Using VASP with revTPSS, the electron affinity and band gap were calculated for 6 sheets that contain sulfur, and the table below presents them side by side. It should be kept in mind that the geometries come from a prior relaxation with PBE+D3(BJ).

| crystal | form | electron affinity (eV) | band gap (eV) |
|---|---|---|---|
| ZrSnS4 | single layer | 6.255 | 0.349 |
| ZrHfS4 | 2 layers | 5.333 | 1.078 |
| Zr2Se3S | single layer | 5.285 | 0.475 |
| SnS2 | single layer | 5.155 | 1.673 |
| Bi2Sb2Te3S3 | single layer | 4.700 | 0.778 |
| WMoS4 | single layer | 4.029 | 1.807 |

Crystals with a larger electron affinity tend to have a smaller band gap, although this is a tendency rather than a strict rule. Compare ZrHfS4 with Zr2Se3S: ZrHfS4 has the larger electron affinity, 5.333 eV against 5.285 eV, while its band gap of 1.078 eV is larger than the 0.475 eV of Zr2Se3S.